## Elastic constant C44 and elastic constant C33 of crystals that contain nitrogen

This table covers 11 crystals that contain nitrogen. Their elastic constant C44 and elastic constant C33 were calculated with MACE-MPA-0 using MACE.

```
crystal    structure  C44 (GPa)  C33 (GPa)
KTiCuN2        P-4m2       3.27      114.8
Zr2N          rutile      93.12      301.3
Ti2Nb2VN5        R3m     180.99      354.6
ZrHf2VN4        P3m1     111.29      493.9
Sc2PN         P4/mmm      68.34      319.1
NbAlN           P31m      69.09      285.4
Ti2TaCN2        P3m1      28.08      623.9
HfCr2N3       I4/mmm      43.77      158.5
GaIn2SbN4       P3m1       1.56      209.5
ZnAlSeN          R3m      34.94      222.7
W2MoN3           R32     199.71      975.0
```

Crystals with a higher elastic constant C33 tend to have a higher elastic constant C44 as well. Ti2TaCN2 runs against this tendency: its elastic constant C33 of 623.9 GPa is higher than that of Zr2N (301.3 GPa), yet its elastic constant C44, 28.08 GPa, is lower than the 93.12 GPa of Zr2N. Of the crystals listed, W2MoN3 has the highest elastic constant C44, 199.71 GPa, and GaIn2SbN4 the lowest, 1.56 GPa.